This page collects the calculated effective hole mass and band gap of 6 crystals that contain barium, obtained with PBE in GPAW. Relaxation of the structures was done earlier with PBEsol, not with the method used here. The mean atomic mass follows from the formula alone and was not calculated.

| crystal | structure | hole mass (mₑ) | band gap (eV) | mean atomic mass (u) |
|---|---|---|---|---|
| BaLi2GeSe4 | I-42m | 0.672 | 1.25 | 67.5 |
| BaTe | rock salt | 0.353 | 1.49 | 132.5 |
| Cs2BaSnBr5Cl | Amm2 | 0.345 | 1.93 | 95.7 |
| Ba2ZrSnO6 | P4/mmm | 1.243 | 2.36 | 58.1 |
| Ba2MgI2Cl4 | I4/mmm | 1.466 | 3.71 | 77.2 |
| BaCaHf2O6 | I-42m | 1.253 | 4.18 | 63.0 |

The largest band gap belongs to BaCaHf2O6 at 4.18 eV, the smallest band gap to BaLi2GeSe4 at 1.25 eV. Effective hole mass and band gap mostly rise together: a larger effective hole mass usually means a larger band gap. BaLi2GeSe4 goes against this: its effective hole mass is larger than that of Cs2BaSnBr5Cl (0.672 mₑ against 0.345 mₑ), yet its band gap is smaller (1.25 eV against 1.93 eV). With 1.243 mₑ and 1.253 mₑ, Ba2ZrSnO6 and BaCaHf2O6 are close in effective hole mass, while their band gap is clearly apart (2.36 eV and 4.18 eV). Calculations of this kind do not show whether all of these crystals can be made, and some exist only on paper.